I ran PBE+D3(BJ) calculations in VASP for 10 bromine-doped crystals that contain selenium, and the table gives the distance to the site's neighbours and change in volume per atom that came out of them.

```
crystal,crystal structure,defect,mean distance to neighbours (Å),change in volume (%)
BiSb3Te4Se2,P1,"Br-doped, cell of 30 atoms",3.073,1.5
SiSe2,Ibam,"Br-doped, cell of 36 atoms",2.490,-0.5
Ga3InTeSe3,P3m1,"Br-doped, −0.75% biaxial strain in the (0001) plane, cell of 32 atoms",2.660,-0.5
W3MoTe4Se4,P3m1,"Br-doped, cell of 36 atoms",2.662,0.3
Sn3Se2S4,P-3m1,"Br-doped, cell of 36 atoms",2.878,0.7
Bi4Se3,R-3m,"Br-doped, +0.8% biaxial strain in the (0001) plane, cell of 28 atoms",3.189,0.4
Ta2Se3S,P3m1,"Br-doped, cell of 24 atoms",2.697,0.8
HfPtSe2S2,Pm,"Br-doped, cell of 24 atoms",2.840,1.1
NbWTeSe3,P3m1,"Br-doped, cell of 24 atoms",2.620,-0.7
PtSnSe2S2,Pm,"Br-doped, cell of 24 atoms",2.858,0.8
```

The largest change in volume per atom in the table belongs to Br-doped BiSb3Te4Se2, at 1.5 %, and the smallest to Br-doped NbWTeSe3, at -0.7 %. As a tendency, the distance to the site's neighbours and the change in volume per atom rise together in this table. The tendency does not hold for Br-doped Bi4Se3 and Br-doped HfPtSe2S2. The distance to the site's neighbours of Br-doped Bi4Se3 is 3.189 Å and that of Br-doped HfPtSe2S2 is 2.840 Å, but the change in volume per atom of Br-doped Bi4Se3, 0.4 %, is smaller than the 1.1 % of Br-doped HfPtSe2S2. The 4 crystals that contain sulfur have a mean change in volume per atom of 0.9 %, the others one of 0.1 %.